For 6 crystals that contain aluminium, the volume per atom, band gap and minimum optical phonon frequency given below were calculated with GFN1-xTB using tblite 0.8.0. Mean atomic mass is fixed by the formula and needs no calculation.

| crystal | structure | volume per atom (Å³) | mean atomic mass (u) | band gap (eV) | min. optical phonon at Γ (cm⁻¹) |
|---|---|---|---|---|---|
| AlB4P2N3 | Cm | 12.848 | 17.42 | 0.920 | -219.7 |
| AlB5P6 | P-6m2 | 17.721 | 22.24 | 0.000 | -467.7 |
| AlB4As5 | Fmm2 | 15.916 | 44.48 | 0.000 | -329.9 |
| AlB7As8 | P-6m2 | 17.328 | 43.88 | 0.000 | -256.1 |
| AlB3As2N2 | Cm | 10.847 | 29.66 | 0.525 | -59.8 |
| AlB3PN3 | Pmm2 | 11.733 | 16.55 | 0.681 | -243.2 |

The volume per atom broadly runs against the minimum optical phonon frequency: crystals whose minimum optical phonon frequency is higher mostly have a smaller volume per atom. The tendency does not hold for AlB4P2N3 and AlB3PN3: the minimum optical phonon frequency of AlB4P2N3 is higher (-219.7 cm⁻¹ against -243.2 cm⁻¹), while its volume per atom is larger (12.848 Å³ against 11.733 Å³). Averaged over the 3 crystals that contain nitrogen, the minimum optical phonon frequency is -174.2 cm⁻¹, compared with -351.2 cm⁻¹ for the rest. Any negative entry in the phonon frequency table stands for an imaginary frequency and marks the structure as not stable in this form. Some of these crystals exist only on paper, and calculations of this kind cannot show whether all of them can be made.